For 11 crystals that contain lithium, the density, volume per atom and band gap were calculated with r2SCAN using the unnamed plane-wave code, and the results are given below. Unlike the other columns, the mean atomic mass comes directly from the formula, not from the calculations.

| crystal | mean atomic mass (u) | density (g/cm³) | volume per atom (Å³) | band gap (eV) |
|---|---|---|---|---|
| LiInTe2 (P3m1) | 94.2 | 5.22 | 30.0 | 0.7 |
| LiIn2Ag2 (R-3m) | 90.5 | 7.73 | 19.4 | 0.0 |
| LiTaS2 (P6_3/mmc) | 63.0 | 5.59 | 18.7 | 0.4 |
| LiTa2Mo (Heusler) | 116.2 | 11.89 | 16.2 | 0.0 |
| Li2CuAgS2 (P-4m2) | 41.6 | 4.29 | 16.1 | 0.6 |
| Li4TiNb3 (Im-3m) | 44.3 | 4.81 | 15.3 | 0.0 |
| Sr2LiReO6 (P4/mmm) | 46.4 | 6.33 | 12.2 | 0.3 |
| Li3In2CoO6 (C2/m) | 33.8 | 5.62 | 10.0 | 2.3 |
| LiMg2O4 (Imma) | 17.1 | 2.91 | 9.7 | 0.0 |
| LiZn2O3 (C2/c) | 30.9 | 5.64 | 9.1 | 0.0 |
| LiTiO2 (I4_1/amd) | 21.7 | 4.19 | 8.6 | 0.0 |

Crystals with a higher mean atomic mass mostly have a larger volume per atom as well, though not without exception. The tendency does not hold for LiTa2Mo and LiIn2Ag2. With 116.2 u against 90.5 u, LiTa2Mo leads in mean atomic mass, while its volume per atom of 16.2 Å³ is smaller than the 19.4 Å³ of LiIn2Ag2.